**Crystals of space group I4/mmm: density and elastic constant C33**

The table below lists the density and elastic constant C33 of 7 crystals of space group I4/mmm, all calculated with r2SCAN in the unnamed plane-wave code.

| crystal | density (g/cm³) | C33 (GPa) |
|---|---|---|
| NbMo2 | 9.6 | 412.9 |
| Nb2CuRu | 9.6 | 316.8 |
| Cr2Ga | 7.8 | 295.0 |
| NbAl5Ir2 | 8.5 | 258.8 |
| LiNi8 | 8.3 | 249.1 |
| Ba3Zr2O7 | 6.1 | 225.2 |
| LaScPb | 7.1 | 115.6 |

On the whole, a higher density goes along with a higher elastic constant C33 in this set. This does not hold for NbAl5Ir2 and Cr2Ga: the density of NbAl5Ir2 is higher (8.5 g/cm³ compared with 7.8 g/cm³), but its elastic constant C33 is lower, 258.8 GPa against 295.0 GPa. The elastic constant C33 is highest for NbMo2, at 412.9 GPa, and lowest for LaScPb, at 115.6 GPa.